LDA calculations in CP2K give the Young's modulus and elastic constant C33 of the 13 crystals of space group P3m1 listed here.

\begin{tabular}{lrr}
\hline
crystal & Young's modulus (GPa) & C33 (GPa) \\
\hline
GaInSb2 & 68 & 107 \\
Al3SbAs2 & 97 & 134 \\
SiSeS & 76 & 33 \\
Sn2Se3S & 55 & 32 \\
CdZnS2 & 67 & 137 \\
Al2InSbAs2 & 80 & 122 \\
Ga3SbAs2 & 97 & 135 \\
Si3Sn & 120 & 182 \\
InAlN2 & 206 & 352 \\
GaIn2SbP2 & 86 & 126 \\
Al3SbAsP & 101 & 142 \\
InBAsN & 178 & 338 \\
Zn2Hg2SeS3 & 60 & 134 \\
\hline
\end{tabular}

The Young's modulus is highest for InAlN2 and lowest for Sn2Se3S, at 206 GPa and 55 GPa. As a rule, where the elastic constant C33 is higher, the Young's modulus is higher too. Against this tendency, CdZnS2 has a higher elastic constant C33 than GaIn2SbP2 (137 GPa against 126 GPa) and yet a lower Young's modulus (67 GPa against 86 GPa). The 4 crystals that contain sulfur have a mean Young's modulus of 64 GPa, the others one of 115 GPa.

The calculations do not settle whether these crystals can be made, and some of them have never existed outside paper.